Change in volume per atom and substitution energy of calcium-doped crystals

For 12 calcium-doped crystals we computed the change in volume per atom and substitution energy with PET-OMat-S in UPET, and the results are collected in the table.

```
crystal,crystal structure,defect,change in volume (%),substitution energy (eV)
CsCdF3,R-3m,"Ca-doped, +3% biaxial strain in the (111) plane, cell of 40 atoms",-2.45,-1.221
Ba2LaRuO6,R-3,"Ca-doped, cell of 40 atoms",-1.61,1.762
BaPt2S3,P4_12_12,"Ca-doped, cell of 24 atoms",-1.20,0.857
BaZrO3,cubic perovskite,"Ca-doped, cell of 40 atoms",-0.87,0.564
Ba2ZrHfO6,P4/mmm,"Ca-doped, cell of 30 atoms",-0.87,0.563
EuY2Se4,I-42d,"Ca-doped, cell of 28 atoms",0.53,-0.016
ScN,rock salt,"Ca-doped, cell of 54 atoms",1.00,3.177
Mg3Sc2Ru,P4/mmm,"Ca-doped, cell of 54 atoms",1.37,0.256
YNbO4,P2/c,"Ca-doped, cell of 24 atoms",1.45,3.640
YScN2,P3m1,"Ca-doped, cell of 36 atoms",1.64,2.758
Cu2ZnSnS4,I-42m,"Ca-doped, cell of 32 atoms",2.87,-1.750
ZnS,P6_3mc,"Ca-doped, cell of 32 atoms",2.93,-1.476
```

The highest substitution energy belongs to Ca-doped YNbO4 (3.640 eV), the lowest substitution energy to Ca-doped Cu2ZnSnS4 (−1.750 eV). Taken side by side, the substitution energy and the change in volume per atom of these crystals scatter without a clear pattern. Of the crystals in the table, 3 contain sulfur. Their mean substitution energy is −0.790 eV, while the others have a mean of 1.276 eV. All defects here carry no charge. Their energies are given for atoms exchanged with the pure elements.